VASP 6.6.1 was used to calculate the band gap, density and volume per atom of 14 crystals of space group Ibam with PBEsol, and the results were entered in the table. The column of mean atomic masses was obtained from the formulas, not from the calculations.

\begin{tabular}{lrrrr}
\hline
crystal & band gap (eV) & mean atomic mass (u) & density (g/cm³) & volume per atom (Å³) \\
\hline
Li3FeN2 & 0.000 & 17 & 3.37 & 8.585 \\
LiAg3O2 & 0.820 & 60 & 7.36 & 13.632 \\
WSiGe & 0.000 & 95 & 11.13 & 14.150 \\
CuAg3S2 & 0.721 & 75 & 6.28 & 19.872 \\
Sr2Au3PdGe4 & 0.000 & 116 & 9.39 & 20.559 \\
Na2ZnS2 & 2.401 & 35 & 2.83 & 20.614 \\
LiAg3S2 & 1.390 & 66 & 5.28 & 20.683 \\
Zr & 0.000 & 91 & 6.74 & 22.484 \\
Na2ZnSe2 & 1.833 & 54 & 3.84 & 23.302 \\
Na2MgSe2 & 2.082 & 46 & 3.02 & 25.107 \\
K2NaGaAs2 & 0.899 & 53 & 3.29 & 26.988 \\
Na2SnAs2 & 0.662 & 63 & 3.74 & 27.912 \\
Na2CaSe2 & 2.064 & 49 & 2.74 & 29.576 \\
Ba2HgBi2 & 0.000 & 179 & 7.70 & 38.531 \\
\hline
\end{tabular}

A higher density mostly went together with a higher mean atomic mass. Not every crystal followed this tendency. Li3FeN2, with a density of 3.37 g/cm³, had a higher density than Na2CaSe2 (2.74 g/cm³), yet its mean atomic mass of 17 u was lower than the 49 u of Na2CaSe2. Although its atoms were heavier, Na2CaSe2 was less dense than Li3FeN2, because its volume per atom was larger: 29.576 Å³ against 8.585 Å³.